Table of density, minimum direct gap and mean nearest-neighbour distance for crystals that contain oxygen

The table below lists the calculated density, minimum direct gap and mean nearest-neighbour distance of 10 crystals that contain oxygen, obtained with PBEsol in VASP. The mean atomic mass is not a calculated result: it follows directly from the formula.

| crystal | density (g/cm³) | mean atomic mass (u) | minimum direct gap (eV) | mean nearest-neighbour distance (Å) |
|---|---|---|---|---|
| SrHf2ZnO6 (P4/mmm) | 7.49 | 61 | 0.5 | 2.1938 |
| Sr2TaInO6 (Fm-3m) | 6.91 | 57 | 4.2 | 2.1681 |
| La4GaCuO8 (C2/m) | 7.04 | 58 | 0.4 | 2.1227 |
| La2Pt2O7 (Fd-3m) | 9.00 | 71 | 1.3 | 2.1057 |
| SrTiBi2O6 (R32) | 6.69 | 65 | 0.6 | 2.0594 |
| CaMgO2 (P3m1) | 2.74 | 24 | 2.9 | 2.0440 |
| Sc2O3 (R-3m) | 2.14 | 28 | 2.3 | 1.8971 |
| Ti3SnO8 (P3m1) | 2.13 | 33 | 3.5 | 1.8077 |
| LiAlAs2O7 (C2) | 4.09 | 27 | 3.3 | 1.7383 |
| LiSiBO4 (I-4) | 2.75 | 16 | 7.0 | 1.5747 |

Of all entries, LiSiBO4 shows the largest minimum direct gap (7.0 eV), while La4GaCuO8 shows the smallest (0.4 eV). Next, set minimum direct gap against mean atomic mass. On the whole, the crystals with a larger minimum direct gap are those with a lower mean atomic mass. Sr2TaInO6 runs against this trend. Its minimum direct gap is larger than that of CaMgO2 (4.2 eV against 2.9 eV), yet its mean atomic mass is higher (57 u against 24 u).